The table below lists the band gaps of 7 crystals that contain selenium, as I calculated them with revTPSS in VASP. All calculations start from structures that I relaxed earlier with PBE. The mean atomic mass in the table is not a calculated result. It follows from the formula.

```
crystal      structure  band gap (eV)  mean atomic mass (u)
MnCd5Te4Se2         Cm           0.70                 107.1
TaSbSe5           I4mm           0.00                  99.7
In2CdSe4         I-42m           0.90                  94.0
ZnCd3Se4          Pmm2           0.78                  89.8
Cd2SeS             R3m           0.75                  84.0
Rb3NbSe4         I-42m           2.21                  83.1
GeSe2             Fdd2           1.70                  76.9
```

The band gap ranges from 0.00 eV for TaSbSe5 to 2.21 eV for Rb3NbSe4. In most pairs of crystals, the one with the larger band gap has the lower mean atomic mass. I note In2CdSe4 and Cd2SeS as one departure from the rule. The band gap of In2CdSe4 (0.90 eV) is larger than that of Cd2SeS (0.75 eV), and still its mean atomic mass, 94.0 u, is higher than 84.0 u.